## Birefringence, effective electron mass and electronic permittivity of crystals of three elements, calculated values

For 6 crystals of three elements, the birefringence, effective electron mass and electronic permittivity given below were calculated at the r2SCAN level using the unnamed plane-wave code. The mean atomic mass requires no calculation beyond the formula and is given for reference.

| crystal | birefringence, extraordinary less ordinary index | mean atomic mass (u) | electron mass (mₑ) | electronic relative permittivity |
|---|---|---|---|---|
| SiPb2O4 (I4/mmm) | -0.26 | 72 | 0.338 | 5.988 |
| HfZnO3 (R-3) | -0.12 | 58 | 0.410 | 4.328 |
| Cs2SiF6 (Fm-3m) | 0.00 | 45 | 0.520 | 1.967 |
| Cd2HF3 (Pn-3m) | 0.00 | 47 | 0.856 | 3.314 |
| Cd2H3F (Pn-3m) | 0.00 | 41 | 0.335 | 6.227 |
| ZnBeS2 (R3m) | 0.03 | 35 | 0.402 | 5.185 |

A higher electronic permittivity is, for the most part, accompanied by a smaller effective electron mass. Cd2HF3 and Cs2SiF6 run against this tendency. The electronic permittivity of Cd2HF3 is higher (3.314 against 1.967), yet its effective electron mass is larger (0.856 mₑ against 0.520 mₑ). A mean effective electron mass of 0.570 mₑ is found for the 3 entries that contain fluorine, as against 0.383 mₑ for the others. Among the crystals listed, Cd2HF3 has the largest effective electron mass (0.856 mₑ) and Cd2H3F the smallest (0.335 mₑ).